**Point defects in crystals that contain titanium: maximum shift of a host atom and defect formation energy**

Calculated maximum shift of a host atom and defect formation energy are given for 17 point defects in crystals that contain titanium, using SevenNet-l3i5 as implemented in SevenNet.

<table>
<tr><th>crystal</th><th>crystal structure</th><th>defect</th><th>max. shift of a host atom (Å)</th><th>defect formation energy (eV)</th></tr>
<tr><td>Ti3NbO8</td><td>Cmmm</td><td>Ti vacancy (site 2 of 2), cell of 23 atoms</td><td>0.21</td><td>8.770</td></tr>
<tr><td>TiSiC2</td><td>P3m1</td><td>C-on-Si antisite, cell of 36 atoms</td><td>0.36</td><td>3.764</td></tr>
<tr><td>Ti5Si3</td><td>P6_3/mcm</td><td>Si vacancy, cell of 31 atoms</td><td>0.06</td><td>3.640</td></tr>
<tr><td>SrTiO3</td><td>I4/mcm</td><td>Ti-on-Sr antisite, cell of 40 atoms</td><td>0.63</td><td>3.614</td></tr>
<tr><td>ZrTi3Si8</td><td>C222</td><td>Si-on-Ti antisite (site 1 of 2), cell of 24 atoms</td><td>0.14</td><td>3.169</td></tr>
<tr><td>TiAlCo2</td><td>P4/mmm</td><td>Al vacancy, cell of 31 atoms</td><td>0.09</td><td>2.975</td></tr>
<tr><td>Ti2CS</td><td>P6_3/mmc</td><td>C interstitial, cell of 33 atoms</td><td>0.63</td><td>2.736</td></tr>
<tr><td>TiPt</td><td>Pmma</td><td>Ti vacancy, cell of 31 atoms</td><td>0.18</td><td>2.082</td></tr>
<tr><td>HfTiSi4</td><td>F222</td><td>Si vacancy (14-fold site), cell of 35 atoms</td><td>0.19</td><td>1.554</td></tr>
<tr><td>Ti3PbO8</td><td>Cmmm</td><td>O vacancy (next to 1 Pb and 2 Ti), cell of 23 atoms</td><td>0.87</td><td>1.370</td></tr>
<tr><td>La2Ti2SiO9</td><td>C2/m</td><td>Si-on-Ti antisite (site 1 of 2), cell of 28 atoms</td><td>0.30</td><td>1.367</td></tr>
<tr><td>Mg4HfTiO8</td><td>C2/m</td><td>H interstitial, cell of 29 atoms</td><td>0.26</td><td>1.074</td></tr>
<tr><td>ZrTi3O8</td><td>C222</td><td>H interstitial, cell of 37 atoms</td><td>0.31</td><td>0.046</td></tr>
<tr><td>HfTiN2</td><td>P4/mmm</td><td>Hf-on-Ti antisite, +2% biaxial strain in the (001) plane, cell of 32 atoms</td><td>0.03</td><td>-0.160</td></tr>
<tr><td>Ti2ZnPd</td><td>P4/mmm</td><td>Zn-on-Ti antisite, +2% biaxial strain in the (001) plane, cell of 32 atoms</td><td>0.20</td><td>-0.183</td></tr>
<tr><td>Hf3TiC4</td><td>Cmmm</td><td>Hf-on-Ti antisite, cell of 32 atoms</td><td>0.05</td><td>-0.415</td></tr>
<tr><td>HfTiO4</td><td>P2_1/m</td><td>F interstitial, cell of 25 atoms</td><td>0.59</td><td>-1.557</td></tr>
</table>

No clear relation between defect formation energy and maximum shift of a host atom is apparent in this table. Despite similar defect formation energies, 3.640 eV for the Si vacancy in Ti5Si3 and 3.614 eV for the Ti-on-Sr antisite in SrTiO3, their maximum shifts of a host atom differ clearly: 0.06 Å against 0.63 Å.

All defects are neutral, and their energies refer to atoms exchanged with the pure elements.